Each row is one of 10 sodium vacancies. The columns give maximum gap near the Fermi level, defect formation energy and maximum shift of a host atom. Every value was calculated with PBEsol, using VASP.

| crystal | crystal structure | defect | max. gap near the Fermi level (eV) | defect formation energy (eV) | max. shift of a host atom (Å) |
|---|---|---|---|---|---|
| Na2MgZnAs2 | P-4m2 | Na vacancy, −2% biaxial strain in the (001) plane, cell of 23 atoms | 0.6 | 1.51 | 0.123 |
| NaBiSeS | R3m | Na vacancy, cell of 27 atoms | 1.3 | 2.94 | 0.090 |
| Na2Cd3S4 | P-43m | Na vacancy (site 1 of 2), cell of 35 atoms | 1.3 | 2.22 | 0.109 |
| Na2LiN3O6 | Imm2 | Na vacancy, cell of 23 atoms | 1.5 | 3.70 | 0.901 |
| Na6AsPS8 | P-4 | Na vacancy (site 3 of 4), cell of 31 atoms | 1.7 | 2.89 | 0.391 |
| KNaTiO3 | C2/c | Na vacancy, cell of 35 atoms | 3.6 | 4.11 | 0.262 |
| NaI | rock salt | Na vacancy, cell of 31 atoms | 3.6 | 3.64 | 0.051 |
| NaMgBO3 | C2/c | Na vacancy, cell of 35 atoms | 3.9 | 3.52 | 0.106 |
| Na2TaNbO6 | C2 | Na vacancy (site 2 of 2), cell of 29 atoms | 3.9 | 4.63 | 0.508 |
| NaCl | rock salt | Na vacancy, cell of 31 atoms | 5.1 | 5.03 | 0.089 |

Sorting by maximum gap near the Fermi level roughly sorts by defect formation energy too. The crystals with a larger maximum gap near the Fermi level mostly show a higher defect formation energy. The Na vacancy in NaMgBO3 and the Na vacancy in Na2LiN3O6 form an exception. The Na vacancy in NaMgBO3 has a larger maximum gap near the Fermi level (3.9 eV against 1.5 eV). Its defect formation energy is lower all the same (3.52 eV against 3.70 eV). The Na vacancy in NaCl has the largest maximum gap near the Fermi level in the table: 5.1 eV. The Na vacancy in Na2MgZnAs2 has the smallest: 0.6 eV. All defects are in the neutral state. Energies are given for exchange of atoms with the pure elements.